Using PBEsol in the unnamed plane-wave code, we computed the Young's modulus and mean nearest-neighbour distance of 15 crystals of three elements. The table summarizes what came out.

```
crystal   structure  Young's modulus (GPa)  mean nearest-neighbour distance (Å)
TiNbAl2      I4/mmm                 164.00                                 2.79
Ta2IrW       P4/mmm                 248.07                                 2.76
MgScCu2     Heusler                 106.70                                 2.73
Sc3CoCu2      P-3m1                 116.86                                 2.70
LaCe2O3       P-3m1                 211.83                                 2.47
ZrNbN2       P4/mmm                 406.24                                 2.23
Hf4CN2        I-4m2                 291.63                                 2.22
HfTi2C3       P-3m1                 446.06                                 2.19
Cd2SnO4        Pbam                 128.72                                 2.13
Ga6P5N           Cm                 132.49                                 2.12
BaTiO3          R3m                 154.40                                 2.06
LaNbO4         C2/c                 140.79                                 1.97
LiWO3          R-3c                 229.71                                 1.96
InAlN2           Cm                 202.04                                 1.96
IrRuO4       I4_1md                 277.95                                 1.94
```

The mean nearest-neighbour distance and the Young's modulus of these crystals do not follow each other in any clear way. The mean nearest-neighbour distance spans a range from 1.94 Å for IrRuO4 up to 2.79 Å for TiNbAl2.